The lattice parameter c, density of states near the Fermi level and volume per atom of 6 crystals of the CdI2 type that contain selenium appear in the table that follows. They come from calculations with rev-vdW-DF2, carried out in CP2K 2026.2.

| crystal | c (Å) | DOS within 0.2 eV of the Fermi level (states/eV per atom) | volume per atom (Å³) |
|---|---|---|---|
| NbSe2 | 6.2898 | 0.596 | 21.95 |
| TaSe2 | 6.3197 | 0.530 | 22.24 |
| WSe2 | 6.6117 | 0.387 | 20.96 |
| GeSe2 | 6.0313 | 0.319 | 23.40 |
| TiSe2 | 6.0386 | 0.306 | 21.76 |
| PtSe2 | 5.0472 | 0.226 | 20.92 |

The density of states near the Fermi level is highest for NbSe2 (0.596 states/eV per atom) and lowest for PtSe2 (0.226 states/eV per atom). The lattice parameter c and the density of states near the Fermi level broadly rise together: the crystals with a larger lattice parameter c are, for the most part, those with a higher density of states near the Fermi level. Compare WSe2 with NbSe2: WSe2 has the larger lattice parameter c, 6.6117 Å as against 6.2898 Å, and yet its density of states near the Fermi level (0.387 states/eV per atom) is lower than that of NbSe2 (0.596 states/eV per atom).